### Computed electron affinity and minimum direct gap for films with (11-20) faces

Listed below are 15 films with (11-20) faces together with their electron affinity and minimum direct gap. These quantities were computed at the LDA level, and CP2K 2026.2 was used for all calculations.

```
crystal          crystal structure             film  electron affinity (eV)  minimum direct gap (eV)
MgSnN2(11-20)                  R3m            6.8 Å                     5.0                     0.40
GaInSb2(11-20)                P3m1            6.7 Å                     4.6                     0.90
CdHgSeS(11-20)                 R3m            6.3 Å                     4.5                     1.11
AlGaPN(11-20)                  R3m            7.1 Å                     4.5                     0.99
CdSnTe2(11-20)                R-3m            4.4 Å                     4.4                     1.22
CdZnS2(11-20)                  R3m            9.8 Å                     4.3                     1.85
GeSnTeS(11-20)                 R3m            4.2 Å                     4.1                     1.27
CsICl2(11-20)                 R-3m            9.0 Å                     4.0                     1.96
Ga2SbP(11-20)                 P3m1            4.1 Å                     4.0                     1.49
ZnCdTe2(11-20)                P3m1            6.6 Å                     3.7                     2.08
Ge3Sn(11-20)                   R3m  8.3 Å, H-capped                     3.3                     1.19
Si5Ge(11-20)                  P3m1  5.8 Å, H-capped                     3.3                     1.47
YSc2AlN4(11-20)                R3m            4.7 Å                     2.7                     1.19
SiGe(11-20)               wurtzite  3.9 Å, H-capped                     2.3                     3.35
KScO2(11-20)                  R-3m            8.0 Å                     1.4                     2.62
```

A tendency for the electron affinity to be smaller in crystals whose minimum direct gap is larger can be seen in the table. This tendency does not hold for CdZnS2(11-20) and Ge3Sn(11-20). Although CdZnS2(11-20) has the larger minimum direct gap of the two (1.85 eV against 1.19 eV), its electron affinity, 4.3 eV, is larger than that of Ge3Sn(11-20), 3.3 eV. Another deviation is observed for CsICl2(11-20), whose minimum direct gap is larger than that of YSc2AlN4(11-20) (1.96 eV versus 1.19 eV). Nevertheless, the electron affinity obtained for CsICl2(11-20), 4.0 eV, is larger than the 2.7 eV found for YSc2AlN4(11-20). The electron affinity ranges from 1.4 eV for KScO2(11-20) to 5.0 eV for MgSnN2(11-20).